The following table gives the calculated mean nearest-neighbour distance and surface energy of 12 films that contain aluminium. The calculations were carried out with rigid-ion Morse in LAMMPS.

| crystal | crystal structure | film | mean nearest-neighbour distance (Å) | surface energy (J/m²) |
|---|---|---|---|---|
| Al2O3(10-11) | R-3c | 9.9 Å | 1.752 | 3.18 |
| Al2SiGeO7(010) | Cm | 11.8 Å | 1.684 | 2.48 |
| Al4GeO8(001) | C2/m | 22.8 Å | 1.753 | 2.42 |
| Al4SiO8(001) | C2/m | 7.4 Å | 1.739 | 2.36 |
| Al2Ge2O7(001) | C2/c | 4.6 Å | 1.648 | 2.07 |
| ScAlO3(11-20) | R-3 | 7.6 Å | 1.852 | 2.05 |
| LiAlO2(001) | P4_12_12 | 6.3 Å | 1.728 | 1.98 |
| ScZnAlO4(11-20) | R3m | 6.4 Å | 1.881 | 1.66 |
| CaAl2O4(010) | P2_1/m | 3.8 Å | 1.912 | 1.54 |
| Sr3Al2O6(101) | I4/mmm | 3.7 Å | 1.984 | 1.02 |
| Li5AlO4(010) | Pmmn | 6.4 Å | 1.827 | 1.02 |
| ScAlCu2O4(11-20) | P-3m1 | 6.0 Å | 1.859 | 1.01 |

Crystals with a larger mean nearest-neighbour distance tend to have a lower surface energy. Comparison of Al2O3(10-11) with Al2Ge2O7(001) shows a departure from this pattern. The mean nearest-neighbour distance of Al2O3(10-11) is larger (1.752 Å compared with 1.648 Å), whereas its surface energy is higher (3.18 J/m² compared with 2.07 J/m²).